## Results for point defects in crystals that contain nickel: density of states near the Fermi level and maximum atomic spin moment

In the table below are the density of states near the Fermi level and maximum atomic spin moment of 12 point defects in crystals that contain nickel. These values were not taken from elsewhere but calculated by us with r2SCAN in the unnamed code. Before these calculations, the crystal structures had been relaxed with PBEsol.

```
crystal       crystal structure                                                defect  DOS within 0.4 eV of the Fermi level (states/eV per atom)  max. spin moment of an atom (μB)
NaNiO2                     C2/m                      H interstitial, cell of 37 atoms                                                        0.2                             1.036
FeNi3B4                      Pm                          Fe vacancy, cell of 31 atoms                                                        0.3                             1.629
FeNiB2                    I-4m2                                                10% Cu                                                        0.4                             1.550
FeNiB                      Ima2                    B-on-Ni antisite, cell of 24 atoms                                                        0.5                             2.447
MnFe2NiB2                  Fmm2                            Co-doped, cell of 36 atoms                                                        0.5                             2.624
Fe7Ni                      Cmmm                   Fe-on-Ni antisite, cell of 32 atoms                                                        0.5                             2.828
MnFeNi5Pt                  Immm                            Au-doped, cell of 32 atoms                                                        0.5                             3.599
MnFe2Ni5Pd4                Pmm2                                                20% Co                                                        0.6                             3.746
Fe3Ni4Pd3Pt2               P2/m                                                25% Cu                                                        0.6                             3.409
FeCoNi                     I4mm                            Al-doped, cell of 27 atoms                                                        0.7                             2.860
FeNi                       Fmmm  Ni vacancy (next to 6 Fe and 6 Ni), cell of 31 atoms                                                        0.7                             2.984
CoNiPt2                    Cmmm                                                25% Fe                                                        0.8                             3.377
```

Of all the entries, MnFe2Ni5Pd4 with 20% Co shows the largest maximum atomic spin moment, namely 3.746 μB, and the H interstitial in NaNiO2 the smallest, namely 1.036 μB. In most cases, the crystals whose density of states near the Fermi level is higher are also those whose maximum atomic spin moment is larger. The comparison between Al-doped FeCoNi and Au-doped MnFeNi5Pt runs the other way. Although the density of states near the Fermi level of Al-doped FeCoNi is higher, at 0.7 states/eV per atom against 0.5 states/eV per atom, its maximum atomic spin moment is smaller, at 2.860 μB against 3.599 μB. On average, the maximum atomic spin moment is 3.462 μB among the 3 crystals that contain platinum, compared with 2.412 μB among the rest of the table.